Here we collect 11 films that contain sulfur. For each, the surface energy, band gap, electron affinity and ionisation energy were calculated with HSE06, using VASP.

```
crystal,crystal structure,film,surface energy (J/m²),band gap (eV),electron affinity (eV),ionisation energy (eV)
InAg2BS4(100),I-4,13.9 Å,0.591,2.33,3.45,5.785
Cd3Hg2SeS4(100),I-4m2,6.3 Å,0.334,1.87,4.06,5.928
AgSbS(100),Pnma,18.5 Å,0.202,0.95,4.19,5.144
Mg2CdSeS2(100),Cmc2_1,18.5 Å,0.544,3.51,3.28,6.790
SrAlGaS4(100),P4/nbm,11.0 Å,0.237,3.97,3.16,7.128
MgZn3Cd2S6(10-10),P31m,17.6 Å,0.345,3.21,3.57,6.778
BaTiS4(001),C2/c,13.9 Å,0.252,2.32,3.49,5.811
MgS(11-20),wurtzite,10.1 Å,0.588,4.51,2.63,7.146
Mg6Se5S(010),C2/m,11.5 Å,0.722,2.14,3.45,5.592
Ag2SnSeS2(100),Cmc2_1,18.3 Å,0.118,1.57,4.31,5.886
In2S3(11-20),R-3c,6.6 Å,0.416,1.88,4.95,6.827
```

There is a general tendency for the electron affinity to be smaller in crystals whose band gap is larger. Compare MgZn3Cd2S6(10-10) with Mg6Se5S(010). Although the band gap of MgZn3Cd2S6(10-10) (3.21 eV) is larger than that of Mg6Se5S(010) (2.14 eV), the electron affinity of MgZn3Cd2S6(10-10) (3.57 eV) is larger than that of Mg6Se5S(010) (3.45 eV). The largest band gap in the table belongs to MgS(11-20) (4.51 eV). The smallest band gap belongs to AgSbS(100) (0.95 eV). Averaged over the 3 crystals that contain silver, the band gap is 1.62 eV, compared with 2.93 eV for the remaining crystals.